Minimum optical phonon frequency, elastic constant C33 and shear modulus of crystals of space group P4/mmm that contain nitrogen

The minimum optical phonon frequency, elastic constant C33 and shear modulus reported here for 6 crystals of space group P4/mmm that contain nitrogen are calculated values. I obtained them with LDA, as implemented in SIESTA 5.4.2, and list them in the table.

| crystal | min. optical phonon at Γ (cm⁻¹) | C33 (GPa) | shear modulus (GPa) |
|---|---|---|---|
| ScBN2 | -752 | 384 | 140.8 |
| YScN2 | -138 | 408 | 147.9 |
| Ca2MgAsN | 60 | 174 | 65.5 |
| Ca2MgSbN | 91 | 149 | 61.4 |
| YInN2 | 121 | 318 | 111.6 |
| ScAlN2 | 223 | 444 | 191.3 |

Every crystal holds the same rank in shear modulus as in elastic constant C33. The shear modulus ranges from 61.4 GPa for Ca2MgSbN to 191.3 GPa for ScAlN2.

I follow the usual convention of reporting imaginary phonon frequencies as negative values. A structure with such a frequency is not stable in this form.